### Films with (010) faces and their surface energy and mean nearest-neighbour distance

The table lists the surface energy and mean nearest-neighbour distance of 9 films with (010) faces. All values were calculated with PET-OMat-S in UPET 0.3.1.

```
crystal	crystal structure	film	surface energy (J/m²)	mean nearest-neighbour distance (Å)
SiGeO4(010)	Cmmm	12.3 Å	0.878	1.81
AlGa2N3(010)	Imm2	18.9 Å	1.744	1.91
FeP2(010)	Pnnm	8.4 Å	1.668	2.21
Al4GaAsP4(010)	Cm	7.8 Å	0.808	2.36
TaVP2(010)	Imm2	9.9 Å	2.535	2.41
TaNbP2(010)	Cm	6.7 Å	2.585	2.46
MnMo(010)	Cmmm	16.9 Å	2.563	2.56
WMo(010)	Cmmm	4.5 Å	2.840	2.58
NbMo(010)	Cmmm	9.2 Å	2.376	2.72
```

The range of the mean nearest-neighbour distance runs from 1.81 Å for SiGeO4(010) to 2.72 Å for NbMo(010). Crystals with a larger mean nearest-neighbour distance mostly have a higher surface energy as well. This is a tendency, not a strict rule. An exception appears with NbMo(010) and TaNbP2(010). Of the two, NbMo(010) has the larger mean nearest-neighbour distance: 2.72 Å versus 2.46 Å. Its surface energy, however, is lower: 2.376 J/m² versus 2.585 J/m².